# Table of minimum direct gaps: crystals of space group Cm

Below are the minimum direct gaps of 16 crystals of space group Cm, as calculated using PBE+D3(BJ) in VASP. Structural relaxation was carried out separately, with PBEsol, prior to these calculations. The mean atomic mass is derived from the formula, not from the calculations. Whether each of these crystals can actually be prepared is not shown by such calculations, and some of them are purely hypothetical.

```
crystal      minimum direct gap (eV)  mean atomic mass (u)
AlGaO3                           3.4                  28.9
MgZnO2                           2.0                  30.4
Al4AsP3                          1.7                  34.5
Na3Cu5O4                         0.9                  37.6
Al2GaAsP2                        1.6                  43.4
AlGaIn2N4                        0.8                  47.8
AlIn3N4                          0.4                  53.4
Ga4AsP3                          1.4                  55.8
AlGaIn2P4                        1.3                  56.3
AlIn3P4                          1.2                  61.9
CdSn5O6                          0.9                  66.8
In4AsP3                          0.4                  78.4
Al2In4Sb3P3                      0.2                  81.0
In7As3P4                         0.2                  82.3
Tl3Cu5O4                         0.4                  82.9
RbGeI2Br                         0.8                  98.4
```

Crystals whose mean atomic mass is higher mostly show a smaller minimum direct gap. CdSn5O6 and AlIn3N4 are an exception: the mean atomic mass of CdSn5O6 is higher (66.8 u against 53.4 u), but its minimum direct gap of 0.9 eV is larger than that of AlIn3N4 (0.4 eV). The comparison of Ga4AsP3 with Na3Cu5O4 also runs counter to the pattern. The mean atomic mass is higher for Ga4AsP3 (55.8 u against 37.6 u), whereas the minimum direct gap of Ga4AsP3 is larger (1.4 eV against 0.9 eV). Down one group of the periodic table, the minimum direct gap drops step by step: Al4AsP3 1.7 eV, Ga4AsP3 1.4 eV, In4AsP3 0.4 eV. Averaged over the 5 crystals that contain gallium, the minimum direct gap is 1.7 eV. For the others the mean is 0.8 eV.